### Computed density of states near the Fermi level and work function of films with (001) faces that contain boron

This table holds the density of states near the Fermi level and work function that I calculated for 16 films with (001) faces that contain boron. The calculations were done with PBE in Quantum ESPRESSO.

```
crystal	crystal structure	film	DOS within 0.2 eV of the Fermi level (states/eV per atom)	work function (eV)
Ta2Nb3B5(001)	–	8 Å, Ta at the surface	0.28	3.613
NbB(001)	Cmcm	9.5 Å	0.31	3.433
YB12(001)	Fm-3m	7.5 Å	0.32	5.187
NiB(001)	Cmcm	6.0 Å	0.36	5.136
TaV2B3(001)	–	9 Å, Ta at the surface	0.37	3.783
Co2MoB4(001)	Immm	12.4 Å	0.41	5.015
La2BC3(001)	–	13 Å, B at the surface	0.43	5.547
Fe2MoB4(001)	Immm	18.9 Å	0.52	4.490
V2NiB3(001)	–	9 Å, Ni at the surface	0.55	5.199
V2WB3(001)	–	9 Å, W at the surface	0.55	4.287
Mn3CoB4(001)	–	8 Å, Co at the surface	0.64	4.975
Mn3FeB4(001)	–	8 Å, Fe at the surface	0.65	4.800
MnB(001)	–	8 Å, Mn at the surface	0.67	4.816
Ga2Fe5B3(001)	–	7 Å, Ga at the surface	0.67	4.250
Mn3CrB4(001)	–	8 Å, Cr at the surface	0.70	4.488
Mn3BP2(001)	–	9 Å, B at the surface	0.77	4.624
```

Of all the crystals, La2BC3(001) has the largest work function, at 5.547 eV, and NbB(001) has the smallest, at 3.433 eV. No clear connection between the work function and the density of states near the Fermi level shows up in these results. A pair with similar work function but distinct density of states near the Fermi level is YB12(001) (5.187 eV, 0.32 states/eV per atom) and V2NiB3(001) (5.199 eV, 0.55 states/eV per atom).